## Worked example: density of states near the Fermi level and maximum atomic spin moment of crystals that contain iron

The table below lists the density of states near the Fermi level and maximum atomic spin moment of 16 crystals that contain iron. All values were calculated with PW91 in FLEUR. A different method, PBE, had been used to relax the crystal structures before these calculations were made.

| crystal | structure | DOS within 0.2 eV of the Fermi level (states/eV per atom) | max. spin moment of an atom (μB) |
|---|---|---|---|
| FeCoNi2 | Cmmm | 0.783 | 2.7 |
| Fe4CoNi2Pt | P4/mmm | 1.089 | 2.8 |
| FePt3 | Cu3Au type | 1.080 | 3.3 |
| FeNi | CsCl type | 1.553 | 2.8 |
| MnFePt6 | P4/mmm | 0.831 | 3.8 |
| FeCoPd2 | Cmmm | 0.934 | 3.0 |
| FeCo2 | CdI2 type | 0.982 | 2.5 |
| FeCoPt2 | Cmmm | 0.932 | 3.0 |
| MnFeCo6 | P4/mmm | 1.457 | 2.6 |
| FeNi2Mo | P4/mmm | 0.800 | 2.7 |
| FeNi | P4mm | 0.748 | 2.7 |
| FeCoMo4B4 | P4/m | 0.554 | 1.8 |
| Al3FeCo4 | P4/mmm | 0.388 | 2.8 |
| MnFe4CoNi2 | P4/mmm | 1.259 | 2.7 |
| MnFeO2 | I4_1/amd | 0.692 | 4.1 |
| Fe5Mo3 | Im-3m | 1.122 | 2.4 |

From these values, no clear connection between maximum atomic spin moment and density of states near the Fermi level can be drawn. The density of states near the Fermi level ranges from 0.388 states/eV per atom for Al3FeCo4 to 1.553 states/eV per atom for FeNi (CsCl type).